This table gives calculated values of density and mean nearest-neighbour distance for 8 crystals of space group Cmmm. The calculations were done with PBEsol in GPAW.

```
crystal     density (g/cm³)  mean nearest-neighbour distance (Å)
SiSn2CO8              5.116                                 1.66
PtWO4                10.912                                 1.96
TiTaO4                7.282                                 2.00
Ta3WO8               10.269                                 2.00
Cd7SnSe4S4            6.577                                 2.76
Te                    6.818                                 3.14
W2MoS9                3.813                                 2.32
RuPbS4                5.648                                 2.39
```

- For these crystals, the density and the mean nearest-neighbour distance do not appear to be related in any clear way.
- If we pick out the 3 crystals that contain sulfur, their average density is 5.346 g/cm³. For the others, it is 8.079 g/cm³.
- Of the crystals in the table, PtWO4 has the highest density, at 10.912 g/cm³, and W2MoS9 has the lowest, at 3.813 g/cm³.